The table below lists the density, formation energy and mean nearest-neighbour distance of 15 crystals that contain silver, calculated with PBEsol in VASP 6.6.1. The mean atomic mass is not a calculated result. It follows directly from the formula.

| crystal | density (g/cm³) | mean atomic mass (u) | formation energy (eV/atom) | mean nearest-neighbour distance (Å) |
|---|---|---|---|---|
| Mg6AgAu (P4/mmm) | 4.891 | 56.33 | -0.223 | 2.970 |
| Li3AgSe2 (R-3m) | 4.683 | 47.77 | -0.725 | 2.519 |
| InAg6Si (P4/mmm) | 9.702 | 98.77 | 0.035 | 2.834 |
| CuAgSe (P4/nmm) | 8.223 | 83.46 | -0.046 | 2.611 |
| Rb2AgPdF6 (I4/mmm) | 5.160 | 49.92 | -1.904 | 2.274 |
| VAgS2 (R3m) | 5.949 | 55.73 | -0.586 | 2.454 |
| BaLaAgTeO6 (F-43m) | 7.031 | 60.77 | -1.904 | 2.164 |
| AgPF4 (Cmmm) | 4.056 | 35.81 | -1.455 | 2.003 |
| Ag4Hg4Pd (I4/mmm) | 13.493 | 148.92 | -0.035 | 2.833 |
| In3Ag5O4 (Pm) | 7.570 | 78.98 | -0.391 | 2.114 |
| Ag2Au3 (P4/mmm) | 15.845 | 161.33 | -0.013 | 2.806 |
| ZnAgSbO4 (I-4) | 5.275 | 51.29 | -0.996 | 1.973 |
| NiAgSi4 (P4/mmm) | 5.021 | 46.48 | -0.002 | 2.396 |
| Ag6SbAsO8 (P23) | 6.936 | 60.74 | -0.583 | 2.007 |
| Ag3Pt (Cmmm) | 13.307 | 129.67 | 0.017 | 2.765 |

By and large, mean nearest-neighbour distance increases along with formation energy across these crystals. Compare NiAgSi4 with Mg6AgAu. The formation energy of NiAgSi4 is higher (-0.002 eV/atom against -0.223 eV/atom), yet its mean nearest-neighbour distance (2.396 Å) is smaller than that of Mg6AgAu (2.970 Å).